This table gives calculated c-axis product of resistivity and mean free path, Drude plasma energy and Fermi velocity for 18 crystals that contain titanium. All values come from r2SCAN calculations that we run in the unnamed plane-wave code.

<table>
<tr><th>crystal</th><th>c-axis product of resistivity and mean free path (×10⁻¹⁶ Ω m²)</th><th>Drude plasma energy (eV)</th><th>mean Fermi velocity (×10⁵ m/s)</th></tr>
<tr><td>TiW3 (P4/mmm)</td><td>7.94</td><td>6.957</td><td>5.9</td></tr>
<tr><td>TiWC2 (P-4m2)</td><td>17.33</td><td>4.878</td><td>5.2</td></tr>
<tr><td>TiGa3 (P4/mmm)</td><td>10.80</td><td>5.416</td><td>4.9</td></tr>
<tr><td>TiVC2 (P4/mmm)</td><td>7.86</td><td>5.160</td><td>4.6</td></tr>
<tr><td>TiGa2Ag (I-4m2)</td><td>7.58</td><td>4.990</td><td>4.5</td></tr>
<tr><td>TiAl2 (P-3m1)</td><td>10.16</td><td>5.362</td><td>4.0</td></tr>
<tr><td>TiTaRhRu (P4mm)</td><td>7.33</td><td>5.233</td><td>3.9</td></tr>
<tr><td>TiCu (CsCl type)</td><td>14.43</td><td>4.156</td><td>3.8</td></tr>
<tr><td>LiTi2 (I4/mmm)</td><td>13.98</td><td>3.433</td><td>3.3</td></tr>
<tr><td>ZrTiC (R3m)</td><td>21.05</td><td>3.638</td><td>3.2</td></tr>
<tr><td>TiAl (WC type)</td><td>11.33</td><td>4.795</td><td>3.1</td></tr>
<tr><td>TiCuRhW (P4mm)</td><td>20.91</td><td>3.711</td><td>2.8</td></tr>
<tr><td>TiMoGe (P3m1)</td><td>21.11</td><td>3.208</td><td>2.8</td></tr>
<tr><td>TiNbC (P3m1)</td><td>8.64</td><td>4.267</td><td>2.7</td></tr>
<tr><td>TiMoC (R3m)</td><td>12.88</td><td>3.217</td><td>2.6</td></tr>
<tr><td>TiAg (P-3m1)</td><td>16.01</td><td>2.507</td><td>2.3</td></tr>
<tr><td>TiWC (P3m1)</td><td>46.10</td><td>1.561</td><td>2.3</td></tr>
<tr><td>Ti2N (CdI2 type)</td><td>7.70</td><td>3.963</td><td>2.3</td></tr>
</table>

- Most crystals follow one pattern here: the higher the Drude plasma energy, the smaller the c-axis product of resistivity and mean free path.
- The trend breaks for TiGa3 and Ti2N. Although the Drude plasma energy of TiGa3 is higher (5.416 eV, compared with 3.963 eV for Ti2N), the c-axis product of resistivity and mean free path of TiGa3 is larger (10.80 ×10⁻¹⁶ Ω m², compared with 7.70 ×10⁻¹⁶ Ω m²).
- TiWC2 and TiMoC also break the trend. The Drude plasma energy of TiWC2 is higher (4.878 eV versus 3.217 eV), yet TiWC2 has a larger c-axis product of resistivity and mean free path, 17.33 ×10⁻¹⁶ Ω m² against 12.88 ×10⁻¹⁶ Ω m².